### Calculated volume per atom and density of crystals that contain gallium

For 13 crystals that contain gallium, the volume per atom and density were obtained from GAM calculations in VASP and are collected in the following table.

| crystal | structure | volume per atom (Å³) | density (g/cm³) |
|---|---|---|---|
| GaP | rock salt | 17.076 | 4.9 |
| VGa | Cmcm | 14.188 | 7.1 |
| Al3GaP2N2 | I4/mmm | 12.564 | 4.0 |
| Ga6Sb2AsP3 | P3m1 | 24.870 | 4.6 |
| GaIn6P7 | R3 | 25.453 | 4.5 |
| Ga2PN | P4/mmm | 13.820 | 5.5 |
| Sc2Ga4FeGe2 | I4/mmm | 17.401 | 6.0 |
| AlGa3P2N2 | I4/mmm | 13.371 | 5.1 |
| InGaZnO4 | R3m | 12.434 | 6.0 |
| Sc2Ga3InN6 | P-3m1 | 11.125 | 6.2 |
| Zr6Ga2Ni | P-62m | 20.247 | 6.8 |
| AlGaPN | I-4m2 | 13.023 | 4.5 |
| Ga2SiS | I-42d | 22.873 | 3.6 |

When the density is compared with the volume per atom, no clear pattern emerges. In g/cm³, the density equals the mean atomic mass, expressed in u, over the volume per atom, expressed in Å³, times 1.6605. When the crystals are grouped, the 5 that contain nitrogen show a mean volume per atom of 12.781 Å³, while the remainder show 19.318 Å³.